This table holds calculated maximum gap near the Fermi level and maximum atomic spin moment for 10 point defects in crystals that contain niobium. The method was r2SCAN, run in VASP 6.6.1.

```
crystal,crystal structure,defect,max. gap near the Fermi level (eV),max. spin moment of an atom (μB)
NbCu3Se4,P-43m,"Re-doped, cell of 32 atoms",0.6,1.25
TaNbAl2O8,Pnc2,"Ta vacancy, cell of 47 atoms",1.6,1.04
YNbO4,P2/c,"Ti-doped, cell of 24 atoms",2.9,0.85
TaNbO5,Pm,"N-doped, cell of 28 atoms",1.3,0.57
Ta2NbVO10,Pm,5% N,0.5,0.55
Li7NbO6,R3,"Li vacancy (site 2 of 3), cell of 27 atoms",3.7,0.47
ScNbO4,P2/c,"Sn-doped, cell of 48 atoms",3.8,0.24
LaYNb2O8,C2,25% Zr,4.0,0.22
Li2TaNbO6,R3,"Hf-doped, cell of 40 atoms",3.9,0.14
La2TaNbO8,C2,"Sr-doped, cell of 24 atoms",4.2,0.09
```

Compare the maximum gap near the Fermi level with the maximum atomic spin moment. In most cases the crystal whose maximum gap near the Fermi level is larger has the smaller maximum atomic spin moment. Compare the Ta vacancy in TaNbAl2O8 and Ta2NbVO10 with 5% N. The Ta vacancy in TaNbAl2O8 has the larger maximum gap near the Fermi level, 1.6 eV against 0.5 eV. But its maximum atomic spin moment, 1.04 μB, is larger than the 0.55 μB of Ta2NbVO10 with 5% N. The largest maximum gap near the Fermi level belongs to Sr-doped La2TaNbO8, with 4.2 eV. The smallest maximum gap near the Fermi level belongs to Ta2NbVO10 with 5% N, with 0.5 eV.